In this exercise we look at 9 crystals that contain boron. Their Poisson's ratio, minimum optical phonon frequency and transverse speed of sound were calculated with PET-OMAD-S, using UPET, and are listed in the table.

\begin{tabular}{lrrr}
\hline
crystal & Poisson's ratio & min. optical phonon at Γ (cm⁻¹) & transverse speed of sound (km/s) \\
\hline
CuBTe2 (I-42d) & 0.28 & 66.9 & 2.523 \\
Ta2Nb2BC (P-3m1) & 0.32 & 56.1 & 2.681 \\
InBAsP (Pmm2) & 0.31 & 95.6 & 2.783 \\
Ti3PbB (Pm-3m) & 0.26 & 129.4 & 3.035 \\
AlGa2BN4 (Cm) & 0.36 & 144.8 & 3.640 \\
ScBN2 (Pna2\_1) & 0.34 & 115.7 & 4.257 \\
BaBC7 (Amm2) & 0.23 & 120.9 & 4.989 \\
Sc3AlBN5 (Cm) & 0.27 & 167.0 & 5.061 \\
MgB2 (P6/mmm) & 0.18 & 325.2 & 6.740 \\
\hline
\end{tabular}

Of all the crystals listed, MgB2 has the highest minimum optical phonon frequency (325.2 cm⁻¹) and Ta2Nb2BC the lowest (56.1 cm⁻¹). On the whole, the transverse speed of sound is higher where the minimum optical phonon frequency is higher. Compare Ti3PbB with ScBN2. The minimum optical phonon frequency of Ti3PbB is higher (129.4 cm⁻¹ against 115.7 cm⁻¹), while its transverse speed of sound is lower (3.035 km/s against 4.257 km/s). Compare AlGa2BN4 and BaBC7 as well. The minimum optical phonon frequency of AlGa2BN4 (144.8 cm⁻¹) is higher than that of BaBC7 (120.9 cm⁻¹), while the transverse speed of sound of AlGa2BN4 is lower, with 3.640 km/s against 4.989 km/s.